# Maximum gap near the Fermi level and maximum atomic spin moment, calculated for point defects in crystals that contain oxygen

The table lists the maximum gap near the Fermi level and maximum atomic spin moment of 9 point defects in crystals that contain oxygen, calculated with HSE06 in the unnamed plane-wave code.

<table>
<tr><th>crystal</th><th>crystal structure</th><th>defect</th><th>max. gap near the Fermi level (eV)</th><th>max. spin moment of an atom (μB)</th></tr>
<tr><td>BeO</td><td>wurtzite</td><td>middle pair of P dopants, cell of 32 atoms</td><td>3.959</td><td>0.32</td></tr>
<tr><td>HfPbO3</td><td>R3c</td><td>Al-doped, cell of 30 atoms</td><td>2.329</td><td>0.18</td></tr>
<tr><td>Ta2O5</td><td>C2/c</td><td>Na-doped, cell of 28 atoms</td><td>2.269</td><td>1.32</td></tr>
<tr><td>Sr2GeO4</td><td>Ama2</td><td>F-doped, cell of 42 atoms</td><td>1.999</td><td>0.13</td></tr>
<tr><td>AuPO4</td><td>C2/c</td><td>Ge-doped, cell of 36 atoms</td><td>1.987</td><td>0.61</td></tr>
<tr><td>InAgSe2O8</td><td>C2/m</td><td>F-doped, cell of 48 atoms</td><td>1.607</td><td>0.45</td></tr>
<tr><td>GeO2</td><td>P3_121</td><td>11.1% Ni</td><td>1.565</td><td>2.20</td></tr>
<tr><td>SrRuTeO6</td><td>P312</td><td>Te interstitial, cell of 28 atoms</td><td>1.206</td><td>1.28</td></tr>
<tr><td>Bi2SeO2</td><td>I4/mmm</td><td>Fe-doped, cell of 25 atoms</td><td>1.101</td><td>4.02</td></tr>
</table>

The largest maximum atomic spin moment belongs to Fe-doped Bi2SeO2 and the smallest maximum atomic spin moment to F-doped Sr2GeO4. As a tendency, a larger maximum gap near the Fermi level goes with a smaller maximum atomic spin moment. Na-doped Ta2O5 and F-doped InAgSe2O8 run against this: Na-doped Ta2O5 has the larger maximum gap near the Fermi level (2.269 eV against 1.607 eV), yet its maximum atomic spin moment is larger, 1.32 μB against 0.45 μB.